# Table of change in volume per atom, substitution energy and distance to the site's neighbours for vanadium-doped crystals

This table collects the calculated change in volume per atom, substitution energy and distance to the site's neighbours of 6 vanadium-doped crystals. All values come from PET-OMat-S+D3(BJ) calculations carried out in UPET.

```
crystal   crystal structure                                                               defect  change in volume (%)  substitution energy (eV)  mean distance to neighbours (Å)
MoS2                    R3m                                            V-doped, cell of 36 atoms                  -0.7                      -0.1                             2.34
WTeSe                P6_3mc  V-doped, −1.5% biaxial strain in the (0001) plane, cell of 24 atoms                  -0.8                      -0.7                             2.58
GeSn3Se8              P-3m1                                            V-doped, cell of 36 atoms                  -1.9                      -0.5                             2.51
GaN             zinc blende                                            V-doped, cell of 32 atoms                   0.3                       0.6                             1.95
ZrSe2             CdI2 type                                            V-doped, cell of 27 atoms                  -2.4                       2.6                             2.56
CuSbS2                 Pnma                                            V-doped, cell of 32 atoms                   0.4                       0.2                             2.30
```

There is a general tendency for a larger distance to the site's neighbours to be accompanied by a smaller change in volume per atom. Compare V-doped WTeSe with V-doped GeSn3Se8: the distance to the site's neighbours is 2.58 Å for V-doped WTeSe and 2.51 Å for V-doped GeSn3Se8, so larger for V-doped WTeSe, whereas the change in volume per atom of V-doped WTeSe, -0.8 %, is larger than that of V-doped GeSn3Se8, -1.9 %.

The defects are neutral, and their energies are for atoms exchanged with the pure elements.